We calculated the band gap and lattice parameter a of 6 crystals of space group P3m1 that contain antimony with PBEsol+D3, using GPAW, and collected the results in this table. The mean atomic mass isn't a calculated result. It follows directly from the formula.

| crystal | band gap (eV) | mean atomic mass (u) | a (Å) |
|---|---|---|---|
| AlB2SbP2 | 0.195 | 39 | 3.57 |
| Al3SbAs2 | 0.662 | 59 | 4.11 |
| Al3Sb2As | 0.487 | 67 | 4.22 |
| Al2GaSb3 | 0.616 | 81 | 4.32 |
| AlGa3Sb4 | 0.192 | 90 | 4.29 |
| AlGaInSb3 | 0.000 | 96 | 4.39 |

At 4.39 Å, the lattice parameter a of AlGaInSb3 is the largest lattice parameter a here. The smallest lattice parameter a is that of AlB2SbP2, at 3.57 Å. The mean atomic mass and the lattice parameter a mostly move together, so a higher mean atomic mass usually means a larger lattice parameter a. AlGa3Sb4 doesn't follow this tendency: its mean atomic mass is higher than that of Al2GaSb3 (90 u against 81 u), yet its lattice parameter a is smaller (4.29 Å against 4.32 Å). On average, the lattice parameter a is 4.33 Å for the 3 crystals that contain gallium and 3.97 Å for the rest. With PBEsol+D3, calculated band gaps usually come out smaller than the measured values.